This table covers 15 crystals of space group R3m that contain selenium. It shows band gap, density and maximum zone-centre phonon frequency without LO shift. These were computed with PBEsol, using the unnamed plane-wave code.

| crystal | band gap (eV) | density (g/cm³) | max. phonon at Γ, no LO shift (cm⁻¹) |
|---|---|---|---|
| MgZn3SeS3 | 1.98 | 4.0 | 355.5 |
| Mg2Zn3TeSe4 | 0.51 | 4.6 | 334.1 |
| Zn5Se2S3 | 1.47 | 4.7 | 332.7 |
| Zn3CdSe2S2 | 1.21 | 5.0 | 330.7 |
| PtSn3SeS7 | 0.70 | 5.1 | 335.4 |
| Zn5Se4S | 1.28 | 5.2 | 314.7 |
| MgCd4Te3Se2 | 0.26 | 5.4 | 297.2 |
| Zn4Se3O | 0.00 | 5.5 | 499.2 |
| Zn4TeSe3 | 0.46 | 5.5 | 234.5 |
| Zn5Te2Se3 | 0.50 | 5.5 | 234.7 |
| InPbAsSe | 0.27 | 6.0 | 199.2 |
| MgPbTeSe | 0.44 | 6.8 | 201.4 |
| SnPb3Te2Se2 | 0.19 | 7.9 | 143.5 |
| Tl3SbSe3 | 0.83 | 7.9 | 196.4 |
| Hg2TeSe | 0.00 | 8.0 | 159.8 |

The density of Tl3SbSe3 is 7.9 g/cm³. For Hg2TeSe, it is 8.0 g/cm³, nearly the same. But the band gap values are 0.83 eV and 0.00 eV. Compare density and band gap. In most cases, the crystal with the higher density has the smaller band gap. The tendency does not hold for Tl3SbSe3 and MgCd4Te3Se2. The density is 7.9 g/cm³ for Tl3SbSe3 and 5.4 g/cm³ for MgCd4Te3Se2. The band gap is 0.83 eV for Tl3SbSe3 and 0.26 eV for MgCd4Te3Se2, so larger for Tl3SbSe3. For the 5 crystals that contain sulfur, the mean band gap comes to 1.33 eV. For all other crystals, it comes to 0.35 eV.